**Crystals of space group P6_3mc: Young's modulus and elastic constant C33**

Calculated values of Young's modulus and elastic constant C33 are given for 10 crystals of space group P6_3mc. The calculations used PET-OMat-S in UPET. The mean atomic mass is not a calculated result but follows from the formula.

| crystal | Young's modulus (GPa) | mean atomic mass (u) | C33 (GPa) |
|---|---|---|---|
| BaSrMg4 | 22.51 | 54 | 39.73 |
| Zn2CdS3 | 68.53 | 57 | 123.22 |
| NbAlC2 | 159.78 | 36 | 161.48 |
| VInC2 | 112.00 | 47 | 186.94 |
| HfFe4W | 173.37 | 98 | 258.90 |
| TaC | 153.00 | 96 | 272.27 |
| TiGeC2 | 180.43 | 36 | 289.31 |
| Si2PbC3 | 261.39 | 50 | 381.62 |
| Si2SnC3 | 303.53 | 35 | 417.36 |
| Si2GeC3 | 388.48 | 27 | 487.56 |

The highest Young's modulus belongs to Si2GeC3 and the lowest Young's modulus to BaSrMg4. On the whole, the Young's modulus rises with the elastic constant C33.

Compare VInC2 with NbAlC2: the elastic constant C33 is 186.94 GPa against 161.48 GPa, so higher for VInC2, while the Young's modulus of VInC2 is lower, 112.00 GPa against 159.78 GPa. Crystals that contain silicon (3 in the table) average 317.80 GPa in Young's modulus, and the rest 124.23 GPa.